**Antimony-doped crystals, calculated change in volume per atom, distance to the site's neighbours and density of states near the Fermi level**

The following values of change in volume per atom, distance to the site's neighbours and density of states near the Fermi level were calculated for 12 antimony-doped crystals with r2SCAN, using the unnamed plane-wave code.

| crystal | crystal structure | defect | change in volume (%) | mean distance to neighbours (Å) | DOS within 0.4 eV of the Fermi level (states/eV per atom) |
|---|---|---|---|---|---|
| Ti3GeC2 | P6_3/mmc | Sb-doped, cell of 48 atoms | 1.0 | 2.96 | 0.3 |
| CoPtO2 | R-3m | Sb-doped, cell of 28 atoms | 5.2 | 2.00 | 0.4 |
| GeSn | P3m1 | Sb-doped, cell of 24 atoms | 0.8 | 2.78 | 0.1 |
| Hf2Ti2NbN5 | R3m | Sb-doped, cell of 40 atoms | 2.1 | 2.30 | 0.4 |
| Ag | P6_3/mmc | Sb-doped, cell of 36 atoms | 1.1 | 2.96 | 0.3 |
| IrSn2 | fluorite | Sb-doped, cell of 24 atoms | 0.3 | 2.74 | 0.4 |
| Mo5Si3 | I4/mcm | Sb-doped, cell of 48 atoms | 1.5 | 2.67 | 0.6 |
| TaSiC2 | R3m | Sb-doped, cell of 64 atoms | 1.3 | 2.20 | 0.3 |
| PtIrSi2 | P2_1/m | Sb-doped, cell of 32 atoms | 2.1 | 2.63 | 0.2 |
| Ti | hcp | Sb-doped, cell of 36 atoms | 0.4 | 2.92 | 1.2 |
| AuSn4 | C2/c | Sb-doped, cell of 30 atoms | 0.2 | 3.01 | 0.4 |
| Ga2AsN | R3m | Sb-doped, cell of 28 atoms | 2.2 | 2.50 | 0.1 |

- The distance to the site's neighbours ranges from 2.00 Å for Sb-doped CoPtO2 to 3.01 Å for Sb-doped AuSn4.
- As a rule, though with exceptions, the crystals with a larger change in volume per atom have a smaller distance to the site's neighbours.
- Sb-doped Ag and Sb-doped IrSn2 run against this tendency: Sb-doped Ag has the larger change in volume per atom (1.1 % against 0.3 %), yet its distance to the site's neighbours is larger (2.96 Å against 2.74 Å).
- Likewise, Sb-doped PtIrSi2 has a larger change in volume per atom than Sb-doped TaSiC2 (2.1 % and 1.3 %, respectively), while the distance to the site's neighbours of Sb-doped PtIrSi2 (2.63 Å) is larger than that of Sb-doped TaSiC2 (2.20 Å).